This table gives calculated minimum direct gaps for 13 crystals that contain selenium. The calculations used HSE06@PBE and were run in GPAW 26.7.0. Relaxation of the structures was done separately, with r2SCAN+rVV10. The mean atomic mass is not a calculated result. It follows from the formula.

```
crystal,structure,minimum direct gap (eV),mean atomic mass (u)
PtSeS,P6_3mc,1.46,102
W2Mo2Se7S,P3m1,1.20,95
CdPbSe2,Cm,1.42,119
Pb4Te2SeS,Pm,0.84,149
SnPbSe2,Amm2,0.91,121
Ga2SeS,P-6m2,2.00,63
WMoTeSe3,Cm,1.53,107
WMoSe4,P-6m2,1.78,99
WMo3Se8,Pmm2,1.59,92
W4Te7Se,Pm,1.21,142
Ge2SeS,Pmn2_1,1.60,64
W4Te7Se,Cm,1.29,142
HfPt2SnSe8,P2/m,1.38,110
```

Ga2SeS has the largest minimum direct gap in the table, at 2.00 eV. Pb4Te2SeS has the smallest minimum direct gap, at 0.84 eV. The minimum direct gap mostly goes down as the mean atomic mass goes up. CdPbSe2 and W2Mo2Se7S are an exception. CdPbSe2 has a higher mean atomic mass than W2Mo2Se7S (119 u and 95 u), but a larger minimum direct gap (1.42 eV and 1.20 eV).